**Calculated density of states near the Fermi level and distance to the site's neighbours of point defects in crystals that contain nickel**

Calculations with LDA in CP2K give the density of states near the Fermi level and distance to the site's neighbours listed below for 6 point defects in crystals that contain nickel.

```
crystal      crystal structure                                             defect  DOS within 0.4 eV of the Fermi level (states/eV per atom)  mean distance to neighbours (Å)
CoNi3Si8                 Pm-3m                                           6.25% As                                                      0.231                            2.356
NiSi2                     R-3m    6.25% Sb, −2% biaxial strain in the (111) plane                                                      0.311                            2.640
Al5Ni2                  I4/mmm                                             20% Zn                                                      0.363                            2.494
Ti4Ni4Si3Ge                 Pm                                             25% Sc                                                      0.620                            2.725
NiS                  NiAs type  5.56% P, −1.5% biaxial strain in the (0001) plane                                                      0.650                            2.242
Ni3Ge               Cu3Au type                                             25% Ga                                                      0.824                            2.469
```

The highest density of states near the Fermi level in the table belongs to Ni3Ge with 25% Ga, at 0.824 states/eV per atom, and the lowest to CoNi3Si8 with 6.25% As, at 0.231 states/eV per atom. Within this table, the distance to the site's neighbours and the density of states near the Fermi level appear to be unrelated. Among the crystals listed, 3 contain silicon. Their mean density of states near the Fermi level is 0.387 states/eV per atom, compared with 0.612 states/eV per atom for the rest.